# Maximum gap near the Fermi level and outward shift of the neighbours across sulfur vacancies

The table lists the maximum gap near the Fermi level and outward shift of the neighbours of 14 sulfur vacancies, calculated with PBE in Quantum ESPRESSO 7.5.

| crystal | crystal structure | defect | max. gap near the Fermi level (eV) | mean outward shift of neighbours (Å) |
|---|---|---|---|---|
| ScCuS2 | P3m1 | S vacancy (3-fold site), cell of 35 atoms | 1.3 | −0.66 |
| Li8SeS3 | Pm-3m | S vacancy, cell of 47 atoms | 1.8 | 0.02 |
| MgHgS2 | P3m1 | S vacancy (next to 3 Hg and 1 Mg), cell of 35 atoms | 1.3 | −0.13 |
| CdS | wurtzite | S vacancy, −1.6% biaxial strain in the (0001) plane, cell of 35 atoms | 1.6 | −0.23 |
| Zn3Cd2SeS4 | R3m | S vacancy (site 1 of 4), cell of 29 atoms | 0.6 | −0.03 |
| Mg2SeS | R3m | S vacancy (site 2 of 2), cell of 31 atoms | 1.5 | −0.14 |
| Cd4HgS5 | R3m | S vacancy (site 1 of 5), cell of 29 atoms | 0.8 | −0.26 |
| ZrHf2S6 | – | S vacancy (next to 3 Hf), sheet, cell of 26 atoms | 1.5 | 0.34 |
| Zn2SeS | P-4m2 | S vacancy, cell of 31 atoms | 1.8 | −0.04 |
| Cd3SeS2 | P3m1 | S vacancy (site 2 of 2), cell of 23 atoms | 1.0 | −0.12 |
| ZnS | I-4m2 | S vacancy, −1.2% biaxial strain in the (001) plane, cell of 31 atoms | 2.0 | −0.31 |
| LiYS2 | R-3m | S vacancy, cell of 27 atoms | 2.0 | 0.06 |
| WS2 | – | S vacancy, sheet, cell of 35 atoms | 1.3 | −0.02 |
| SiS2 | I-42d | S vacancy, cell of 23 atoms | 2.6 | −0.35 |

The outward shift of the neighbours does not follow the maximum gap near the Fermi level in any clear way here. The S vacancy in ZrHf2S6 has the largest outward shift of the neighbours in the table (0.34 Å), and the S vacancy in ScCuS2 has the smallest (−0.66 Å).